Electron affinity, band gap and ionisation energy of films with (100) faces, calculated values

Here are the calculated electron affinity, band gap and ionisation energy for 11 films with (100) faces, obtained with PBEsol in VASP 6.6.1.

| crystal | crystal structure | film | electron affinity (eV) | band gap (eV) | ionisation energy (eV) |
|---|---|---|---|---|---|
| TiGeO4(100) | Imm2 | 3.7 Å | 4.359 | 3.751 | 8.1 |
| Cs3I2Br(100) | Cmmm | 15.7 Å | 1.448 | 3.361 | 4.8 |
| TiO2(100) | C2/m | 11.7 Å | 4.760 | 2.785 | 7.5 |
| SiSn(100) | Imm2 | 4.2 Å, H-capped | 3.136 | 1.788 | 4.9 |
| Ra4Ba6Sr5S15(100) | – | 11 Å, Ra at the surface | 1.900 | 1.720 | 3.6 |
| AlGa4As5(100) | Imm2 | 4.0 Å | 3.717 | 1.595 | 5.3 |
| Ga3AsN2(100) | Imm2 | 6.9 Å | 3.979 | 1.298 | 5.3 |
| Al2GaP3(100) | Imm2 | 7.7 Å | 4.402 | 1.238 | 5.6 |
| Ga3Sb2As(100) | Imm2 | 4.2 Å | 3.890 | 1.064 | 5.0 |
| LaCuTeO(100) | P4/nmm | 4.1 Å | 2.788 | 0.799 | 3.6 |
| SiGe(100) | Iba2 | 6.8 Å, H-capped | 3.713 | 0.494 | 4.2 |

TiGeO4(100) and Al2GaP3(100) have nearly the same electron affinity (4.359 eV and 4.402 eV) but clearly different ionisation energies (8.1 eV and 5.6 eV). There is a tendency for the ionisation energy to be higher in crystals whose electron affinity is larger. An exception is LaCuTeO(100): its electron affinity is larger than that of Cs3I2Br(100) (2.788 eV against 1.448 eV), yet its ionisation energy is lower (3.6 eV against 4.8 eV). The 3 crystals that contain oxygen have a mean ionisation energy of 6.4 eV. For the others the mean is 4.8 eV.